For 13 point defects in crystals that contain sulfur, the density of states near the Fermi level and change in volume per atom were calculated with r2SCAN+D3(BJ) using the unnamed code, and the results are given below.

```
crystal     crystal structure                      defect  DOS within 0.4 eV of the Fermi level (states/eV per atom)  change in volume (%)
NbS2                CdI2 type                    5.56% Se                                                        0.5                  0.97
Nb2WMoS8                 Pmm2  Ga-doped, cell of 48 atoms                                                        0.4                  0.13
Ta2WMoS8                   Cm  Cl-doped, cell of 24 atoms                                                        0.3                 -0.13
NbWMo2S8                P-6m2  In-doped, cell of 48 atoms                                                        0.3                  1.82
TaW2MoS8                 Pmm2                    12.5% Nb                                                        0.3                  0.42
HfNbSnS6                 P3m1  Zr-doped, cell of 36 atoms                                                        0.2                  0.07
NbSn2Se3S3               P3m1  As-doped, cell of 36 atoms                                                        0.2                 -0.16
NbW2Se2S4                  Cm   I-doped, cell of 27 atoms                                                        0.2                  3.97
GeSeS                   P-3m1                    7.14% In                                                        0.2                  1.16
NbW2MoS8                 Pmm2  Br-doped, cell of 48 atoms                                                        0.2                 -0.07
Hf2TeSe2S                P3m1  Sb-doped, cell of 24 atoms                                                        0.2                 -0.65
Nb2PdSe2S4               C2/m  Al-doped, cell of 45 atoms                                                        0.2                  0.53
Cd4TeS3                  R-3m  In-doped, cell of 32 atoms                                                        0.1                  0.58
```

In these results, density of states near the Fermi level and change in volume per atom did not appear to be related in any clear way. The largest change in volume per atom was found for I-doped NbW2Se2S4, at 3.97 %. The smallest change in volume per atom belonged to Sb-doped Hf2TeSe2S, at -0.65 %.